Elemental crystals: elastic constant C44 and Debye temperature

For 13 elemental crystals I calculated the elastic constant C44 and Debye temperature with WC, running the calculations in GPAW. The table lists the results.

| crystal | structure | C44 (GPa) | elastic Debye temperature (K) |
|---|---|---|---|
| Nb | bcc | 15.57 | 230.69 |
| W | bcc | 149.55 | 375.59 |
| Hf | fcc | 67.10 | 221.52 |
| Mo | bcc | 106.59 | 464.22 |
| C | diamond | 573.06 | 2228.53 |
| Ta | bcc | 78.67 | 260.72 |
| Ir | fcc | 278.01 | 441.90 |
| Rh | fcc | 199.39 | 503.48 |
| Sc | fcc | 34.67 | 322.69 |
| Ge | diamond | 56.06 | 343.67 |
| Sn | diamond | 27.62 | 199.30 |
| Si | diamond | 73.64 | 624.69 |
| Ru | fcc | 261.43 | 556.13 |

In this table C reaches the highest Debye temperature, 2228.53 K, while Sn has the lowest Debye temperature, 199.30 K. I see a tendency for crystals with a higher elastic constant C44 to have a higher Debye temperature too, with some exceptions. This does not hold for Ir and Si: Ir has the higher elastic constant C44 of the two, 278.01 GPa against 73.64 GPa, and still the lower Debye temperature, 441.90 K against 624.69 K. Hf is a further exception when compared with Sc. Its elastic constant C44 of 67.10 GPa is higher than the 34.67 GPa of Sc, and still its Debye temperature of 221.52 K is lower than the 322.69 K of Sc. For the 4 crystals that have the diamond structure, the Debye temperature averages 849.05 K, against 375.22 K for the remaining ones.